We calculated the densities of states near the Fermi level of 6 crystals of space group Cmmm that contain sulfur with LAK, using VASP. The results are shown in the table below. The crystal structures used here were relaxed beforehand with a different method, PBEsol. Unlike the other columns, the mean atomic mass needs no calculation of this kind. We can work it out from the formula alone.

<table>
<tr><th>crystal</th><th>mean atomic mass (u)</th><th>DOS within 0.2 eV of the Fermi level (states/eV per atom)</th></tr>
<tr><td>RuSiS4</td><td>43</td><td>0.3</td></tr>
<tr><td>RuSnS4</td><td>58</td><td>0.5</td></tr>
<tr><td>CaCd2S3</td><td>60</td><td>0.1</td></tr>
<tr><td>TaAsS4</td><td>64</td><td>0.2</td></tr>
<tr><td>PtRuS4</td><td>71</td><td>0.8</td></tr>
<tr><td>WSO</td><td>77</td><td>0.3</td></tr>
</table>

Among these crystals, the density of states near the Fermi level is highest for PtRuS4, where it reaches 0.8 states/eV per atom. It is lowest for CaCd2S3, at 0.1 states/eV per atom. The density of states near the Fermi level and the mean atomic mass show no clear connection in these results. We can split the table into two groups. The 3 crystals that contain ruthenium have an average density of states near the Fermi level of 0.5 states/eV per atom, and the other crystals average 0.2 states/eV per atom.